The values of minimum direct gap and ionisation energy in this table are calculated, not measured. They come from PBE0@PBE runs in GPAW for 9 films that contain fluorine. The crystal structures had been relaxed with PBEsol before these calculations.

```
crystal,crystal structure,film,minimum direct gap (eV),ionisation energy (eV)
Ca2PbF6(10-10),P-3m1,6.8 Å,7.172,8.3
CdF2(110),fluorite,21.0 Å,5.989,9.4
SnF2(001),P4_12_12,8.2 Å,5.930,6.8
SrF2(311),fluorite,10.4 Å,8.155,9.1
BaZnF4(110),Cmc2_1,12.1 Å,7.774,8.5
Al4N3F3(100),C2,16.2 Å,3.778,6.1
CaLiAlF6(11-20),P312,7.5 Å,9.188,10.7
PbF2(010),Pnma,3.9 Å,6.591,8.3
LiSbBr2F2(100),Pmn2_1,5.9 Å,4.042,7.0
```

CaLiAlF6(11-20) has the largest minimum direct gap in the table, at 9.188 eV. Al4N3F3(100) has the smallest, at 3.778 eV. The ionisation energy and the minimum direct gap tend to rise together. Some crystals do not follow this. CdF2(110) and Ca2PbF6(10-10) do not fit the tendency. The ionisation energy is 9.4 eV for CdF2(110) and 8.3 eV for Ca2PbF6(10-10). The minimum direct gap is 5.989 eV for CdF2(110) and 7.172 eV for Ca2PbF6(10-10), so the minimum direct gap of CdF2(110) is smaller.